Sheets that contain tellurium and their mean nearest-neighbour distance and density of states near the Fermi level

This table holds calculated values for 7 sheets that contain tellurium. It gives their mean nearest-neighbour distance and density of states near the Fermi level. r2SCAN in GPAW was used.

\begin{tabular}{lrr}
\hline
crystal & mean nearest-neighbour distance (Å) & DOS within 0.2 eV of the Fermi level (states/eV per atom) \\
\hline
TiTeSe & 2.622 & 0.4 \\
NbTeO & 2.341 & 1.0 \\
Ga2Te2Se & 2.715 & 0.3 \\
NbTeS & 2.585 & 1.1 \\
HfTeS & 2.676 & 0.1 \\
ZrTeSe & 2.765 & 0.2 \\
ReTeS & 2.496 & 0.9 \\
\hline
\end{tabular}

The largest value of the mean nearest-neighbour distance is 2.765 Å, for ZrTeSe. The smallest is 2.341 Å, for NbTeO. Crystals with a higher density of states near the Fermi level mostly have a smaller mean nearest-neighbour distance. One exception is Ga2Te2Se. It has a higher density of states near the Fermi level than HfTeS (0.3 states/eV per atom against 0.1 states/eV per atom), but a larger mean nearest-neighbour distance (2.715 Å against 2.676 Å).